Volume per atom, density and density of states near the Fermi level for a set of crystals of three elements

We consider 7 crystals of three elements. Their volume per atom, density and density of states near the Fermi level, given in the table, are results of HSE12s calculations carried out in the unnamed code. The column of mean atomic masses is derived from the formulas and not from the calculations.

\begin{tabular}{lrrrrr}
\hline
crystal & structure & volume per atom (Å³) & mean atomic mass (u) & density (g/cm³) & DOS within 0.2 eV of the Fermi level (states/eV per atom) \\
\hline
HfTaGe & I4/mmm & 18.3 & 144 & 13.1 & 0.3 \\
Zr3WSi2 & Fmm2 & 17.6 & 86 & 8.1 & 0.5 \\
TaRuGe & P-6m2 & 15.0 & 118 & 13.1 & 0.4 \\
Cu4AgSn & C2 & 14.8 & 80 & 9.0 & 0.2 \\
TiWSi4 & F222 & 13.5 & 57 & 7.0 & 0.2 \\
TiMoSi4 & F222 & 13.5 & 43 & 5.3 & 0.2 \\
WMo3N4 & P-3m1 & 9.7 & 66 & 11.3 & 0.3 \\
\hline
\end{tabular}

Of the crystals in the table, HfTaGe has the largest volume per atom, at 18.3 Å³, and WMo3N4 the smallest, at 9.7 Å³. A general tendency may be observed here: the higher the mean atomic mass, the larger, as a rule, the volume per atom. Consider, as a counterexample, WMo3N4 and TiMoSi4. The mean atomic mass is 66 u for WMo3N4 and 43 u for TiMoSi4, whereas the volume per atom is 9.7 Å³ and 13.5 Å³, so the volume per atom of WMo3N4 is smaller despite its higher mean atomic mass.